# Table of bulk modulus, shear modulus and Poisson's ratio: crystals that contain selenium

For 12 crystals that contain selenium, the following table gives the bulk modulus, shear modulus and Poisson's ratio. All values were calculated with SevenNet-l3i5+D3(BJ), using SevenNet 0.13.0.

```
crystal,bulk modulus (GPa),shear modulus (GPa),Poisson's ratio
CdSe (wurtzite),49.3,12,0.3893
ZnCdSe2 (R3m),53.8,15,0.3761
MgHgTeSe (R3m),41.6,12,0.3719
GaIn3Te2Se2 (P3m1),23.2,8,0.3425
W3MoTe2Se6 (Pm),51.1,18,0.3405
WMo3Te2Se6 (Pm),48.5,18,0.3386
SnSb2Te2Se2 (R3m),43.4,17,0.3280
GaIn3Se3S (Pm),30.2,12,0.3235
BiSbSe3 (R3m),38.7,18,0.3013
Bi4Te2Se3S (Pm),27.4,13,0.2904
KPH2SeO3 (Cm),24.0,13,0.2641
Sb2Se5 (C2/m),14.7,10,0.2312
```

The Poisson's ratio ranges from 0.2312 for Sb2Se5 to 0.3893 for CdSe. Crystals with a higher bulk modulus mostly have a higher Poisson's ratio as well.

An exception is BiSbSe3: its bulk modulus is higher than that of GaIn3Te2Se2 (38.7 GPa against 23.2 GPa), yet its Poisson's ratio is lower (0.3013 against 0.3425). Among the crystals listed, 3 contain antimony. Their Poisson's ratio averages 0.2868, compared with 0.3374 for the others.